Table of densities for crystals that contain chromium

The table below lists the densities of 11 crystals that contain chromium, calculated with PBE in the unnamed code. The mean atomic mass in the table is not a result of the calculations. It follows directly from the chemical formula.

| crystal | structure | density (g/cm³) | mean atomic mass (u) |
|---|---|---|---|
| Ta3Cr | Fm-3m | 14.85 | 148.71 |
| Cr3MoSb | Pm-3m | 5.99 | 74.74 |
| CrMoGe4 | P4/mmm | 8.23 | 73.08 |
| CrBr | rock salt | 4.57 | 65.95 |
| CaCrSe3 | P6_3/mmc | 4.76 | 65.80 |
| Zr2CrO3 | P6/mmm | 5.71 | 47.07 |
| CrCdB3 | P4mm | 5.63 | 39.37 |
| Cr2C | P4/nmm | 6.98 | 38.67 |
| CrSiS | P4mm | 4.53 | 37.38 |
| Cr2AlC | P4/mmm | 4.60 | 35.75 |
| CrO2 | CdI2 type | 3.60 | 28.00 |

The highest density in the table belongs to Ta3Cr and the lowest density to CrO2. On the whole, the density rises with the mean atomic mass: where the mean atomic mass is higher, the density is mostly higher too. CrBr and Cr2C go against this tendency. The mean atomic mass is 65.95 u for CrBr and 38.67 u for Cr2C, so it is higher for CrBr, but the density of CrBr is lower: 4.57 g/cm³ compared with 6.98 g/cm³. Density is the mean atomic mass divided by the volume per atom. The atoms of CrBr are heavier, but its volume per atom is 23.98 Å³, compared with 9.20 Å³ for Cr2C. This larger volume outweighs the heavier mass, so CrBr is the less dense of the two.